# Calculated density, mean nearest-neighbour distance, band gap and formation energy for crystals of space group P2_1/c

This table gives computed density, mean nearest-neighbour distance, band gap and formation energy for 8 crystals of space group P2_1/c. The calculations used PBE+D3(BJ) as implemented in VASP 6.6.1.

| crystal | density (g/cm³) | mean nearest-neighbour distance (Å) | band gap (eV) | formation energy (eV/atom) |
|---|---|---|---|---|
| P2S3 | 2.44 | 2.136 | 1.40 | -0.147 |
| BiSe | 8.05 | 2.758 | 0.00 | -0.193 |
| CuCl2 | 3.88 | 2.302 | 0.00 | -0.510 |
| S3Cl2 | 2.35 | 2.104 | 1.74 | -0.203 |
| AgP2 | 5.16 | 2.281 | 0.56 | -0.024 |
| Te3Cl2 | 5.02 | 2.611 | 1.23 | -0.349 |
| ZrS2 | 4.36 | 2.538 | 0.61 | -1.654 |
| Se3Cl2 | 3.96 | 2.321 | 1.56 | -0.232 |

Crystals with a higher density tend to have a larger mean nearest-neighbour distance. The trend is not strict. AgP2 and ZrS2 run against this trend. AgP2 has the higher density (5.16 g/cm³ against 4.36 g/cm³). Yet its mean nearest-neighbour distance is smaller (2.281 Å against 2.538 Å).

PBE+D3(BJ) usually gives band gaps that are smaller than measured.